**Overview of the calculated mean nearest-neighbour distance and formation energy of crystals that contain arsenic**

The table reports mean nearest-neighbour distance and formation energy for 12 crystals that contain arsenic. These values were not measured but calculated, with PET-OMat-S in UPET.

| crystal | structure | mean nearest-neighbour distance (Å) | formation energy (eV/atom) |
|---|---|---|---|
| GaB3As4 | R3m | 2.1273 | 0.07 |
| NiRhAs | P4/nmm | 2.3832 | -0.38 |
| Ga4As3P | P3m1 | 2.4489 | -0.34 |
| NiSiAs | half-Heusler | 2.4607 | -0.14 |
| AlGa2InAs4 | I-42m | 2.5087 | -0.33 |
| AlGaIn2As4 | R3m | 2.5342 | -0.29 |
| YScIn4As5N | P3m1 | 2.5566 | -0.33 |
| CdHg3As8 | C222 | 2.5764 | 0.04 |
| BaFeCuAs2 | I-4m2 | 2.6284 | -0.48 |
| AlIn4Sb2As3 | C2 | 2.6308 | -0.20 |
| Ga2HgAs2 | Cmmm | 2.7192 | 0.10 |
| In3Sb2As | P3m1 | 2.7738 | -0.14 |

For the crystals considered here, mean nearest-neighbour distance and formation energy vary largely independently of each other. The largest mean nearest-neighbour distance in the table is found for In3Sb2As (2.7738 Å), and the smallest mean nearest-neighbour distance for GaB3As4 (2.1273 Å).